# Calculated minimum direct gap and effective electron mass of crystals that contain antimony

This table collects PBEsol results for the minimum direct gap and effective electron mass of 11 crystals that contain antimony. I performed the calculations with GPAW 26.7.0. The mean atomic mass in the table is not a result of the calculations but follows directly from each formula.

```json
[
  {"crystal": "K2AgSbBr6 (Fm-3m)", "minimum direct gap (eV)": 1.83, "electron mass (mₑ)": 0.26, "mean atomic mass (u)": 79},
  {"crystal": "Al5InSb2As4 (Pmm2)", "minimum direct gap (eV)": 0.58, "electron mass (mₑ)": 0.12, "mean atomic mass (u)": 66},
  {"crystal": "K2Mg2SbP (P4mm)", "minimum direct gap (eV)": 1.21, "electron mass (mₑ)": 0.20, "mean atomic mass (u)": 47},
  {"crystal": "TiCoSb (half-Heusler)", "minimum direct gap (eV)": 1.82, "electron mass (mₑ)": 2.05, "mean atomic mass (u)": 76},
  {"crystal": "K3Sb (P6_3/mmc)", "minimum direct gap (eV)": 0.46, "electron mass (mₑ)": 0.11, "mean atomic mass (u)": 60},
  {"crystal": "Al8Sb3AsP4 (R3m)", "minimum direct gap (eV)": 0.50, "electron mass (mₑ)": 0.33, "mean atomic mass (u)": 49},
  {"crystal": "Al4Ga4SbAs7 (Pm)", "minimum direct gap (eV)": 0.40, "electron mass (mₑ)": 0.06, "mean atomic mass (u)": 65},
  {"crystal": "Al4SbAs3 (I-42m)", "minimum direct gap (eV)": 1.04, "electron mass (mₑ)": 0.19, "mean atomic mass (u)": 57},
  {"crystal": "K2TaSbO6 (P4/mmm)", "minimum direct gap (eV)": 1.41, "electron mass (mₑ)": 0.23, "mean atomic mass (u)": 48},
  {"crystal": "AlSbO4 (P3_121)", "minimum direct gap (eV)": 2.71, "electron mass (mₑ)": 0.47, "mean atomic mass (u)": 35},
  {"crystal": "Ca2SbBr (P-6m2)", "minimum direct gap (eV)": 1.36, "electron mass (mₑ)": 0.26, "mean atomic mass (u)": 70}
]
```

Crystals with a larger minimum direct gap tend to have a larger effective electron mass as well. An exception: K2Mg2SbP has a larger minimum direct gap than Al8Sb3AsP4 (1.21 eV against 0.50 eV), yet its effective electron mass of 0.20 mₑ is smaller than the 0.33 mₑ of Al8Sb3AsP4. The mean minimum direct gap is 0.63 eV for the 4 crystals that contain arsenic and 1.54 eV for those that do not. These calculations do not show whether all of these crystals can be made, and some of them exist only on paper.